Calculations with PET-OMat-S in UPET 0.3.1 were carried out for 10 crystals that contain platinum, and the resulting transverse speed of sound and formation energy are tabulated below.

| crystal | transverse speed of sound (km/s) | formation energy (eV/atom) |
|---|---|---|
| MnFeNi5Pt (Imma) | 2.97 | -0.157 |
| CoPt2RuSi4 (Pm) | 2.94 | -0.615 |
| Co2NiCu4Pt (P4mm) | 2.55 | 0.031 |
| Co2Ni4Pt3 (C2/m) | 2.54 | -0.084 |
| TiAl2Pt (Heusler) | 2.24 | -0.621 |
| Pt4Se3S (P-1) | 1.85 | -0.317 |
| Cu3AgPt (Cm) | 1.71 | -0.019 |
| AlIn3Pt2 (Cmmm) | 1.64 | -0.555 |
| Ag2Au2Pt (P2/c) | 1.42 | -0.049 |
| AlPtPb (Imma) | 1.30 | -0.324 |

Sorting by the formation energy does not bring the transverse speed of sound into any recognisable order. MnFeNi5Pt has the highest transverse speed of sound of the table, 2.97 km/s, and AlPtPb the lowest, 1.30 km/s. For CoPt2RuSi4 and TiAl2Pt, the formation energy is almost the same (-0.615 eV/atom, -0.621 eV/atom), whereas the transverse speed of sound is clearly different (2.94 km/s, 2.24 km/s). No statement on whether these crystals can be made is implied by the calculations. Some of them have not been made and exist only on paper.